For this exercise, 11 crystals that contain arsenic were calculated with LDA in CP2K 2026.2, and the table gives their effective hole mass and effective electron mass. The crystal structures used here had been relaxed beforehand with PBEsol.

```
crystal,structure,hole mass (mₑ),electron mass (mₑ)
AlGa5As6,Cm,0.062,0.023
Al2Ga3Sb4As,Cm,0.074,0.032
Ga4InAs2P3,Cm,0.115,0.049
Al3In3As5P,Cm,0.116,0.052
GaAlAs2,Cm,0.140,0.061
Al5In2Sb3AsP3,Cm,0.293,0.107
CaZn2As2,P-3m1,0.135,0.186
Al3SbAs2,P3m1,0.266,0.191
Al2B2Sb2AsP,R3m,0.251,0.313
Al4AsP3,R3m,0.330,0.321
Cs4MgAs2Cl12,R-3m,1.762,0.527
```

As a rule, the effective hole mass and the effective electron mass rise together here, although the rule need not hold for every pair. Check Al5In2Sb3AsP3 and Al2B2Sb2AsP for yourself. Al5In2Sb3AsP3 has the larger effective hole mass (0.293 mₑ, against 0.251 mₑ for Al2B2Sb2AsP), yet its effective electron mass (0.107 mₑ) is smaller than that of Al2B2Sb2AsP (0.313 mₑ).